PBEsol calculations in GPAW supply the density, mean nearest-neighbour distance and density of states near the Fermi level for the 12 crystals of three elements of this table.

| crystal | density (g/cm³) | mean nearest-neighbour distance (Å) | DOS within 0.2 eV of the Fermi level (states/eV per atom) |
|---|---|---|---|
| ScNbGa2 (P4/mmm) | 6.830 | 2.850 | 0.684 |
| NiIrSi4 (R-3m) | 7.063 | 2.367 | 0.221 |
| Mn2InB2 (Cmmm) | 8.005 | 2.064 | 0.739 |
| SiPbBi2 (R3m) | 8.021 | 2.860 | 0.419 |
| TaAlC2 (P3m1) | 8.149 | 2.036 | 0.129 |
| InCuPd2 (P-6m2) | 9.309 | 2.572 | 0.182 |
| LuInCu2 (Heusler) | 10.318 | 2.793 | 0.331 |
| Zr2Hf3C5 (Immm) | 10.371 | 2.313 | 0.143 |
| CoAuB2 (Amm2) | 11.525 | 1.917 | 0.449 |
| PdPtSi (Amm2) | 12.908 | 2.446 | 0.209 |
| Co2AgIr (Pmm2) | 13.123 | 2.554 | 1.062 |
| CoIrGe (P6_3/mmc) | 14.182 | 2.449 | 0.696 |

The highest density of states near the Fermi level is found for Co2AgIr and the lowest for TaAlC2, with 1.062 states/eV per atom and 0.129 states/eV per atom. Sorting the table by mean nearest-neighbour distance leaves the density of states near the Fermi level without a clear pattern. A near match in mean nearest-neighbour distance (2.446 Å for PdPtSi, 2.449 Å for CoIrGe) comes with a clear gap in density of states near the Fermi level (0.209 states/eV per atom against 0.696 states/eV per atom). For the 3 crystals that contain cobalt, the mean density of states near the Fermi level comes to 0.736 states/eV per atom. For the others it comes to 0.340 states/eV per atom.